# Computed change in volume per atom, maximum gap near the Fermi level and substitution energy for point defects in crystals that contain gallium

The table lists the change in volume per atom, maximum gap near the Fermi level and substitution energy of 14 point defects in crystals that contain gallium, calculated with r2SCAN in the unnamed plane-wave code.

| crystal | crystal structure | defect | change in volume (%) | max. gap near the Fermi level (eV) | substitution energy (eV) |
|---|---|---|---|---|---|
| Al2Ga3InN6 | P-4m2 | Sc-doped, cell of 48 atoms | -0.4 | 2.140 | -3.59 |
| MgGa2GeN4 | I-4 | Sc-doped, cell of 40 atoms | 1.3 | 2.520 | -1.88 |
| GaN | zinc blende | V-doped, cell of 32 atoms | 0.5 | 1.783 | 0.02 |
| Al4GaSb5 | Imm2 | S-doped, cell of 30 atoms | -1.7 | 0.950 | 0.07 |
| GaSb | zinc blende | In-doped, cell of 32 atoms | 1.3 | 0.360 | 0.10 |
| AlGa2N3 | R3 | Si-doped, cell of 48 atoms | 0.1 | 3.054 | 1.01 |
| AlGaInP3 | P3m1 | Mg-doped, cell of 24 atoms | 1.1 | 1.526 | 1.05 |
| GaCd2AgTe4 | I-42m | Ge-doped, cell of 32 atoms | 0.9 | 0.388 | 1.53 |
| Ga2TeS2 | I4_1md | Pb-doped, cell of 30 atoms | 3.3 | 1.192 | 1.68 |
| Zn2GaCuS4 | I-42m | Ag-doped, cell of 32 atoms | 1.2 | 1.726 | 2.12 |
| Ga2InN3 | P3m1 | Pb-doped, cell of 36 atoms | 1.1 | 0.501 | 2.45 |
| Al2Ga4P5N | C2 | Pb-doped, cell of 36 atoms | 2.6 | 0.498 | 3.03 |
| GaBO3 | R-3c | Sn-doped, cell of 40 atoms | 4.2 | 3.250 | 3.04 |
| LaGaO3 | R-3c | Hg-doped, cell of 30 atoms | 4.8 | 2.922 | 6.94 |

The largest change in volume per atom in the table belongs to Hg-doped LaGaO3 (4.8 %), the smallest change in volume per atom to S-doped Al4GaSb5 (-1.7 %). Substitution energy and change in volume per atom are positively correlated in this set: crystals whose substitution energy is higher mostly have a larger change in volume per atom.

Ge-doped GaCd2AgTe4 and Sc-doped MgGa2GeN4 run counter to this tendency. With 1.53 eV, Ge-doped GaCd2AgTe4 has a higher substitution energy than Sc-doped MgGa2GeN4 with -1.88 eV, but a smaller change in volume per atom: 0.9 % compared with 1.3 %. The tendency is also not followed by Pb-doped Ga2InN3 relative to In-doped GaSb. The substitution energy is higher for Pb-doped Ga2InN3 (2.45 eV) than for In-doped GaSb (0.10 eV), whereas the change in volume per atom is smaller for Pb-doped Ga2InN3 (1.1 %) than for In-doped GaSb (1.3 %).